For 16 mercury-doped crystals we calculated distance to the site's neighbours, substitution energy and change in volume per atom with r2SCAN, using the unnamed code, and collected the results in the table.

```
crystal,crystal structure,defect,mean distance to neighbours (Å),substitution energy (eV),change in volume (%)
Al6InSb7,R3m,"Hg-doped, cell of 56 atoms",2.77,0.905,-0.24
Ga3InAs4,Amm2,"Hg-doped, cell of 32 atoms",2.58,1.520,-0.23
GaInCuAgSe4,I-4,"Hg-doped, cell of 32 atoms",2.67,1.492,-0.06
AlGa2InAs4,R3m,"Hg-doped, cell of 48 atoms",2.62,1.661,0.75
Al6GaP7,Cm,"Hg-doped, cell of 42 atoms",2.52,2.826,0.88
Al7Si,P4/mmm,"Hg-doped, cell of 64 atoms",2.87,0.287,0.89
GaAgTe2,I-42d,"Hg-doped, cell of 32 atoms",2.81,1.154,0.93
La2MgZn3Al4,P-4m2,"Hg-doped, cell of 30 atoms",2.68,0.310,1.04
In2Si2O7,C2/m,"Hg-doped, cell of 33 atoms",2.32,5.322,1.13
ZnSiP2,I-42d,"Hg-doped, cell of 40 atoms",2.51,1.235,1.14
Ag3Br2Cl,P-3m1,"Hg-doped, cell of 24 atoms",3.00,0.798,1.74
K2Ag2SiGeO6,C2,"Hg-doped, cell of 36 atoms",2.32,1.162,1.75
Ga2SeS2,I4_1md,"Hg-doped, cell of 30 atoms",2.59,2.571,1.84
In2CuAu3,P4mm,"Hg-doped, cell of 24 atoms",2.95,0.586,1.88
AlAgS2,P3m1,"Hg-doped, cell of 36 atoms",2.66,4.083,2.18
LiGeBO4,I-4,"Hg-doped, −1.2% biaxial strain in the (001) plane, cell of 56 atoms",2.30,6.817,2.45
```

The change in volume per atom ranges from −0.24 % for Hg-doped Al6InSb7 up to 2.45 % for Hg-doped LiGeBO4. We see no clear relation between the substitution energy and the change in volume per atom here. We treat the defects as neutral, with energies for atoms exchanged with the pure elements.